### Sheets that contain tungsten: mean nearest-neighbour distance and layer spacing

For 10 sheets that contain tungsten, the mean nearest-neighbour distance and layer spacing were calculated with PET-OMat-S+D3(BJ). The calculations were run in UPET 0.3.1, and the results are collected in the table.

\begin{tabular}{lrrr}
\hline
crystal & form & mean nearest-neighbour distance (Å) & layer spacing (Å) \\
\hline
WS2 & 3 layers & 2.41 & 6.1478 \\
WMoSeS3 & 2 layers & 2.42 & 6.2297 \\
W3TeS5 & 2 layers & 2.44 & 6.4460 \\
WMo2Se3S3 & 2 layers & 2.44 & 6.2845 \\
WSeS & 5 layers & 2.45 & 6.3057 \\
WMoSe3S & 2 layers & 2.47 & 6.3694 \\
W2Se3S & 2 layers & 2.47 & 6.4096 \\
WTeS & 4 layers & 2.52 & 6.4111 \\
WSe2 & 3 layers & 2.54 & 6.4519 \\
WTeSe & 3 layers & 2.61 & 6.5704 \\
\hline
\end{tabular}

Crystals with a larger layer spacing tend to have a larger mean nearest-neighbour distance as well. An exception is found for W3TeS5 and WMoSe3S: the layer spacing of W3TeS5 is larger (6.4460 Å against 6.3694 Å), yet its mean nearest-neighbour distance is smaller (2.44 Å against 2.47 Å). For WTeSe, a mean nearest-neighbour distance of 2.61 Å is calculated, which is the largest in the table. The smallest mean nearest-neighbour distance is that of WS2, 2.41 Å.